# Films with (010) faces: ionisation energy, minimum direct gap and electron affinity

Below are ionisation energy, minimum direct gap and electron affinity for 9 films with (010) faces. The values were computed with LDA, using GPAW 26.7.0. Before these calculations, all structures had been relaxed with PBE.

| crystal | crystal structure | film | ionisation energy (eV) | minimum direct gap (eV) | electron affinity (eV) |
|---|---|---|---|---|---|
| Ge3TeSeS(010) | Cm | 4.0 Å | 5.12 | 1.229 | 4.043 |
| GeSnO4(010) | Pmn2_1 | 9.3 Å | 8.35 | 1.354 | 6.996 |
| GeSnSb2Te5(010) | Cm | 12.4 Å | 4.66 | 0.540 | 4.119 |
| LiBC5(010) | – | 12 Å, C at the surface | 5.25 | 1.118 | 5.001 |
| Si2N2O(010) | Cmc2_1 | 11.1 Å | 6.66 | 3.153 | 3.594 |
| Zn2CdSe2S(010) | Cm | 8.1 Å | 6.06 | 1.639 | 4.423 |
| ZnCdHgTe3(010) | Imm2 | 4.6 Å | 5.48 | 1.493 | 3.985 |
| Zn2Hg3Te4Se(010) | Cm | 4.5 Å | 5.42 | 1.642 | 3.795 |
| Si4GeC(010) | Cm | 3.6 Å | 5.26 | 1.206 | 4.441 |

The minimum direct gap of Si2N2O(010), 3.153 eV, is the largest in the table. That of GeSnSb2Te5(010), 0.540 eV, is the smallest. The table shows a tendency toward a larger minimum direct gap in crystals with a higher ionisation energy.

GeSnO4(010) and Zn2Hg3Te4Se(010) depart from this. The ionisation energy of GeSnO4(010) is higher (8.35 eV against 5.42 eV), but its minimum direct gap is smaller (1.354 eV against 1.642 eV). Of the crystals listed, 4 contain germanium. Their mean minimum direct gap is 1.082 eV, against 1.809 eV for the others.